The table lists the calculated maximum shift of a host atom and defect formation energy of 6 molybdenum interstitials, obtained at the rVV10 level with the unnamed code.

```
crystal,crystal structure,defect,max. shift of a host atom (Å),defect formation energy (eV)
NbMoTe4,P-6m2,"Mo interstitial, cell of 25 atoms",0.4,1.819
WMoTe4,P-6m2,"Mo interstitial, cell of 25 atoms",0.4,2.726
Mo2SBr2,Cmcm,"Mo interstitial, cell of 31 atoms",0.3,3.627
WMoSe4,P-6m2,"Mo interstitial, cell of 25 atoms",0.2,4.135
MoSe2,R3m,"Mo interstitial, cell of 37 atoms",0.1,5.727
MoCl3,C2/m,"Mo interstitial, cell of 33 atoms",0.8,7.626
```

Among these crystals, the Mo interstitial in MoCl3 had the highest defect formation energy, at 7.626 eV, and the Mo interstitial in NbMoTe4 the lowest, at 1.819 eV. The defect formation energies did not follow the maximum shifts of a host atom in any evident way.